For this part of the report, 9 crystals that contain tin were calculated with r2SCAN+rVV10 in VASP 6.6.1, and their density and volume per atom are given in the table.

```
crystal           density (g/cm³)  volume per atom (Å³)
SiSn (Imm2)                 4.302                28.330
SiSnTe (P4/nmm)             6.115                24.836
Li7Sn2 (Cmmm)               2.985                17.678
SiSn (Cm)                   4.576                26.633
GeSn3Se4 (Pm)               5.870                26.329
SnSe2 (P6_3mc)              5.823                26.298
SiSn (CsCl type)            5.844                20.856
SiGeSn2 (R3m)               5.038                27.862
Si3Ge3SnC (Cm)              4.578                19.627
```

Across the table, the volume per atom did not follow the density in any clear way. To obtain the density, the mean atomic mass (in u) was divided by the volume per atom (in Å³), and the quotient was multiplied by 1.6605 to express it in g/cm³. GeSn3Se4 (5.870 g/cm³) and SiSn (CsCl type) (5.844 g/cm³) were nearly matched in density, but not in volume per atom, where GeSn3Se4 had 26.329 Å³ and SiSn (CsCl type) had 20.856 Å³.